Calculations with PBEsol in Quantum ESPRESSO 7.5 gave the minimum direct gap, electron affinity, ionisation energy and mean nearest-neighbour distance listed here for 19 films with (11-20) faces that contain selenium.

```
crystal             crystal structure                    film  minimum direct gap (eV)  electron affinity (eV)  ionisation energy (eV)  mean nearest-neighbour distance (Å)
Cd3TeSe2(11-20)                  P3m1                   4.4 Å                    1.889                   3.700                     5.6                                 2.60
ZnCdSe2(11-20)                    R3m                   8.3 Å                    1.565                   4.157                     5.7                                 2.45
Cd2HgTe2Se(11-20)                P3m1                   4.5 Å                    1.671                   3.660                     5.3                                 2.66
Zn2Cd3Se2S3(11-20)                R3m                   8.1 Å                    1.709                   4.179                     5.9                                 2.38
Zn5Se2S3(11-20)                   R3m                   7.7 Å                    2.357                   3.626                     6.0                                 2.30
Ca3SeS2(11-20)                  P-6m2                   8.0 Å                    2.315                   2.436                     4.6                                 2.70
Cd2Pb3Te4Se(11-20)               R-3m                   8.8 Å                    0.661                   4.125                     4.8                                 2.85
Mg2SeS(11-20)                    R-3m                   7.5 Å                    1.516                   3.651                     5.2                                 2.48
MgSe(11-20)                  wurtzite                  10.5 Å                    2.765                   3.500                     6.3                                 2.53
Hg5Se2S3(11-20)                   R3m                   4.2 Å                    1.257                   4.134                     5.4                                 2.47
InCuSe2(11-20)                   P3m1                   8.1 Å                    0.687                   4.429                     5.1                                 2.44
Hg2SeS(11-20)                    P3m1                   8.5 Å                    0.825                   4.730                     5.6                                 2.51
Hg3Te2Se(11-20)                  P3m1                   9.1 Å                    0.571                   4.438                     5.0                                 2.69
Zn3BeSeS3(11-20)                  R3m                   5.6 Å                    2.341                   3.864                     6.0                                 2.20
CdHgTeSe(11-20)                     –  9 Å, Se at the surface                    0.704                   4.626                     5.3                                 2.67
Sc2SeSO(11-20)                 P6_3mc                   5.3 Å                    1.516                   3.596                     5.1                                 2.24
ZnBe3Se2S2(11-20)                 R3m                   3.6 Å                    3.751                   2.811                     6.4                                 2.08
Pb2SeS(11-20)                    R-3m                   4.2 Å                    1.830                   3.182                     4.8                                 2.72
Zn2SeS(11-20)                     R3m                   7.8 Å                    2.166                   3.703                     5.9                                 2.30
```

Where the ionisation energy was higher, the mean nearest-neighbour distance was usually smaller. MgSe(11-20) and Sc2SeSO(11-20) went against this. MgSe(11-20) had the higher ionisation energy, 6.3 eV against 5.1 eV, but its mean nearest-neighbour distance, 2.53 Å, was larger than the 2.24 Å of Sc2SeSO(11-20). The tendency also failed for Cd3TeSe2(11-20) and InCuSe2(11-20). Here Cd3TeSe2(11-20) was the crystal with the higher ionisation energy, 5.6 eV compared with 5.1 eV, and still its mean nearest-neighbour distance was larger than that of InCuSe2(11-20): 2.60 Å against 2.44 Å. Across the table, the 6 crystals that contain zinc had a mean ionisation energy of 6.0 eV, and the others one of 5.2 eV. Of all entries, the ionisation energy was highest for ZnBe3Se2S2(11-20) (6.4 eV) and lowest for Ca3SeS2(11-20) (4.6 eV).